### Change in volume per atom and substitution energy computed for a set of point defects in crystals that contain vanadium

The table lists the change in volume per atom and substitution energy of 15 point defects in crystals that contain vanadium, calculated with PBE in the unnamed code.

| crystal | crystal structure | defect | change in volume (%) | substitution energy (eV) |
|---|---|---|---|---|
| VPt3 | Cu3Au type | Ta-doped, cell of 32 atoms | 0.93 | -0.82 |
| V3Co2NiSi3 | P3m1 | Mn-doped, cell of 36 atoms | 0.09 | -0.28 |
| Ti2TaVSi4 | Pmm2 | Nb-doped, cell of 32 atoms | 1.21 | -0.20 |
| V2CoNiSi2 | P-4m2 | Ta-doped, cell of 24 atoms | 1.72 | -0.02 |
| V2H | C2/m | Cr-doped, cell of 36 atoms | -0.37 | 0.18 |
| TiVSiGe | Pmm2 | Ta-doped, cell of 32 atoms | 0.49 | 0.58 |
| Ti6TaVC4 | Cm | W-doped, cell of 24 atoms | -0.92 | 0.91 |
| V5Si3 | P6_3/mcm | W-doped, cell of 32 atoms | 0.98 | 0.93 |
| VSi2 | P6_422 | Zn-doped, cell of 27 atoms | 0.83 | 1.01 |
| VSiC2 | P3m1 | B-doped, cell of 32 atoms | -2.22 | 1.77 |
| V2ZnO6 | C2 | Mo-doped, cell of 36 atoms | 1.59 | 1.81 |
| Ta2VB6 | R-3m | Fe-doped, cell of 36 atoms | 0.22 | 1.92 |
| VMoN2 | P6_3/mmc | Co-doped, cell of 32 atoms | 0.27 | 3.93 |
| V2Cd2O7 | C2/m | N-doped, cell of 33 atoms | 0.32 | 4.80 |
| Hf2TiVN4 | P2/m | Sn-doped, cell of 32 atoms | 2.52 | 5.25 |

Among these crystals, the substitution energy is highest for Sn-doped Hf2TiVN4 (5.25 eV) and lowest for Ta-doped VPt3 (-0.82 eV). In this set, the substitution energy does not follow the change in volume per atom in any clear way. The 7 crystals that contain silicon have a mean substitution energy of 0.54 eV. The others have a mean substitution energy of 2.25 eV. The defects are neutral. For their energies, atoms are taken from or given to the pure elements.